Values of density, volume per atom and formation energy in a set of crystals of space group C2/c

Below are PET-OMat-S values of density, volume per atom and formation energy for 9 crystals of space group C2/c, all calculated with UPET.

| crystal | density (g/cm³) | volume per atom (Å³) | formation energy (eV/atom) |
|---|---|---|---|
| CoPd3 | 10.922 | 14.4 | 0.0317 |
| Si2Ge | 3.330 | 21.4 | 0.0189 |
| RhRu2 | 12.196 | 13.8 | 0.0069 |
| CaC2 | 2.186 | 16.2 | −0.0769 |
| Cd2P3I | 4.969 | 24.8 | −0.2610 |
| Cs3GaP2 | 3.111 | 47.2 | −0.3972 |
| Cd2P3Cl | 4.192 | 23.3 | −0.4075 |
| KFeTe2 | 4.386 | 33.1 | −0.4083 |
| KCrS2 | 2.548 | 25.3 | −0.9177 |

The largest volume per atom in the table belongs to Cs3GaP2 (47.2 Å³), the smallest volume per atom to RhRu2 (13.8 Å³). A higher formation energy mostly goes with a smaller volume per atom, though not in every case. Compared with KCrS2, Cs3GaP2 has a higher formation energy (−0.3972 eV/atom versus −0.9177 eV/atom) and yet a larger volume per atom (47.2 Å³ versus 25.3 Å³). The 3 crystals that contain phosphorus have a mean volume per atom of 31.8 Å³, the others one of 20.7 Å³.